**Comparing volume per atom, density of states near the Fermi level and formation energy among crystals that contain tungsten**

The following table gives calculated values for the volume per atom, density of states near the Fermi level and formation energy of 11 crystals that contain tungsten. The calculations were carried out in GPAW with PBE. Only the mean atomic mass is not a calculated quantity here, as it follows from the formula.

```
crystal	mean atomic mass (u)	volume per atom (Å³)	DOS within 0.2 eV of the Fermi level (states/eV per atom)	formation energy (eV/atom)
TaNbWC3 (P3m1)	82	11.0	0.415	-0.3709
W4BS (I-4m2)	130	14.3	0.629	0.4011
Nb4WC2N3 (P-6m2)	62	10.9	0.356	-0.8089
NbW (CsCl type)	138	16.9	0.623	-0.0479
TaWSiN (Pmm2)	102	13.4	0.382	-0.1819
CrWSb2 (P-6m2)	120	19.6	0.648	0.4994
TaWSiC (R3m)	101	13.7	0.721	-0.1461
W2C (P-31m)	127	12.6	0.585	-0.0664
TaNbW2 (C2/c)	160	16.9	0.754	-0.0572
VWSi2Ge2 (Cmmm)	73	14.2	0.355	-0.1948
W2MoSi6 (Immm)	70	13.7	0.091	-0.3842
```

When we compare mean atomic mass and formation energy, we find that the two tend to rise together: a higher mean atomic mass mostly goes with a higher formation energy. The tendency does not hold for every pair. Compare TaNbW2 and CrWSb2: TaNbW2 has the higher mean atomic mass (160 u against 120 u), while its formation energy is lower (−0.0572 eV/atom against 0.4994 eV/atom). If we separate the 4 crystals that contain carbon from the rest, we find an average formation energy of −0.3481 eV/atom for this group and 0.0049 eV/atom for the remaining crystals.

These results do not settle whether each crystal can be made in practice. Some of the crystals considered here exist only on paper.